### Table of distance to the site's neighbours, change in volume per atom and substitution energy for point defects in crystals that contain titanium

For each of 15 point defects in crystals that contain titanium, the table records the distance to the site's neighbours, change in volume per atom and substitution energy as calculated with PET-OMAD-S in UPET 0.3.1.

| crystal | crystal structure | defect | mean distance to neighbours (Å) | change in volume (%) | substitution energy (eV) |
|---|---|---|---|---|---|
| Ti4C3N | Pm-3m | Cl-doped, cell of 32 atoms | 2.34 | 3.351 | 0.747 |
| TiSi | Pnma | Sb-doped, cell of 32 atoms | 2.68 | 2.187 | 1.877 |
| Ti2CN | R-3m | Hf-doped, cell of 28 atoms | 2.18 | 1.944 | 0.205 |
| TiAl6Mo | C2/m | Sn-doped, cell of 24 atoms | 2.86 | 1.772 | 0.891 |
| ZrTi2PtSi4 | Pm | Au-doped, cell of 32 atoms | 2.68 | 1.095 | 1.303 |
| HfTi3Si8 | Amm2 | As-doped, cell of 36 atoms | 2.54 | 0.605 | 0.538 |
| TiWSi4 | F222 | Ta-doped, cell of 36 atoms | 2.81 | 0.387 | 0.541 |
| TiAl10Mo | R-3 | Ge-doped, cell of 48 atoms | 2.81 | 0.018 | 0.072 |
| TiNbSi2 | Immm | Ta-doped, cell of 32 atoms | 2.78 | -0.013 | 0.233 |
| TiTaAl4 | Amm2 | Ga-doped, cell of 36 atoms | 2.80 | -0.115 | -0.057 |
| Ti4As3 | I-43d | Si-doped, cell of 28 atoms | 2.60 | -0.333 | 0.402 |
| Ti2SiGe | P2/m | Zn-doped, +1.5% biaxial strain in the (001) plane, cell of 24 atoms | 2.78 | -0.453 | 0.324 |
| Ti2GeC | P6_3/mmc | V-doped, cell of 32 atoms | 2.04 | -0.847 | 0.675 |
| Ti4Al2CN | P-3m1 | Si-doped, cell of 32 atoms | 2.89 | -1.038 | -0.460 |
| Ti4AlAsC2 | P-6m2 | Si-doped, cell of 32 atoms | 2.94 | -1.121 | -0.512 |

Crystals with a higher substitution energy tend to have a larger change in volume per atom as well, although the relation is not strict. Compared with Hf-doped Ti2CN, V-doped Ti2GeC has the higher substitution energy (0.675 eV against 0.205 eV) and yet the smaller change in volume per atom (-0.847 % against 1.944 %). In this table the highest substitution energy belongs to Sb-doped TiSi (1.877 eV) and the lowest to Si-doped Ti4AlAsC2 (-0.512 eV). The energies given are for neutral defects, with atoms added or removed by exchange with the pure elements.